### Distance to the site's neighbours and change in volume per atom of point defects in crystals that contain silicon

The table lists distance to the site's neighbours and change in volume per atom for 10 point defects in crystals that contain silicon. All values were calculated at the r2SCAN level with VASP 6.6.1.

| crystal | crystal structure | defect | mean distance to neighbours (Å) | change in volume (%) |
|---|---|---|---|---|
| MgSiN2 | Pna2_1 | Sb-doped, cell of 32 atoms | 2.404 | 3.659 |
| Ti7Nb3Si6 | P-62m | Zr-doped, cell of 32 atoms | 3.060 | 1.034 |
| FeSi | P2_13 | 12.5% Co | 2.535 | 1.792 |
| Ti5Si3 | P6_3/mcm | 16.7% Ge | 2.738 | 0.734 |
| Si4Sn | I-4m2 | 6.25% Co | 2.338 | -2.079 |
| Si5Ge7 | Cm | 10% In | 2.569 | 2.338 |
| Zn4Si3GeN8 | P-4 | Mg-doped, cell of 32 atoms | 2.049 | 0.380 |
| Si5Ge3Sn3C5 | Pm | 20% B | 1.918 | 1.319 |
| HfVSi | P4/nmm | 12.5% Zr | 2.733 | 0.357 |
| WSi4C5 | R3m | 20% P | 2.349 | 7.028 |

In this table, change in volume per atom does not follow distance to the site's neighbours in any clear way. Of all entries, Zr-doped Ti7Nb3Si6 has the largest distance to the site's neighbours, at 3.060 Å, and Si5Ge3Sn3C5 with 20% B the smallest, at 1.918 Å.